A survey of crystals that contain indium: computed density of states near the Fermi level and Fermi velocity

For 8 crystals that contain indium, the density of states near the Fermi level and Fermi velocity listed in the table are results of calculations carried out with FLEUR at the PBE+SOC level. All crystals were first relaxed at the PBE level, and these structures were then used throughout.

| crystal | structure | DOS within 0.2 eV of the Fermi level (states/eV per atom) | mean Fermi velocity (×10⁵ m/s) |
|---|---|---|---|
| LiInO | P4/mmm | 0.16 | 7.50 |
| CaIn | CsCl type | 0.49 | 8.63 |
| In2Pt | antifluorite | 0.40 | 10.44 |
| In2Cu | I4/mmm | 0.42 | 11.06 |
| InP | rock salt | 0.56 | 7.04 |
| InRh | CsCl type | 0.57 | 3.76 |
| NaInO | P4/mmm | 0.22 | 5.20 |
| InPd | CsCl type | 0.38 | 9.30 |

Of the crystals in the table, In2Cu has the highest Fermi velocity, at 11.06 ×10⁵ m/s, while InRh has the lowest, at 3.76 ×10⁵ m/s. Knowing the Fermi velocity of a crystal in this set says little about its density of states near the Fermi level, since the two vary without any evident pattern.